What follows is a table of 15 crystals that contain tantalum with their volume per atom, formation energy and transverse speed of sound, each value calculated with PBE in VASP.

```
crystal           structure  volume per atom (Å³)  formation energy (eV/atom)  transverse speed of sound (km/s)
Ta2VB6                 R-3m                   8.9                      -0.666                              4.57
TaAlO4                 Cmmm                  10.6                      -2.886                              4.12
Ta3MoC4               Pm-3m                  11.0                      -0.454                              4.08
CaTaO3     cubic perovskite                  13.0                      -2.775                              2.93
TaCoRu2              P4/mmm                  13.9                      -0.194                              3.07
Sr2Ta2O7              Fd-3m                  14.1                      -3.019                              3.72
TaBi2SbO8              Immm                  14.7                      -1.667                              2.71
TaRu3            Cu3Au type                  14.8                      -0.182                              3.10
TaSi                   Cmmm                  15.8                      -0.229                              2.83
TaAl3                I4/mmm                  15.9                      -0.320                              3.90
TaWMo2              Heusler                  16.4                      -0.135                              2.84
TaMo2                  Fmmm                  16.5                      -0.086                              2.82
TaInS2O2               Cmmm                  17.0                      -1.375                              2.72
TaNb2                I4/mmm                  18.1                      -0.007                              2.04
TaTe4                P4/mcc                  30.5                      -0.246                              1.63
```

Of all the crystals in the table, Ta2VB6 has the highest transverse speed of sound, at 4.57 km/s, while TaTe4 has the lowest, at 1.63 km/s. The volume per atom and the transverse speed of sound broadly run against each other here, so that a larger volume per atom usually comes with a lower transverse speed of sound. Not every pair fits, though. TaAl3 has a volume per atom of 15.9 Å³ and CaTaO3 one of 13.0 Å³, so TaAl3 is the one with the larger volume per atom, and still its transverse speed of sound of 3.90 km/s is higher than the 2.93 km/s of CaTaO3.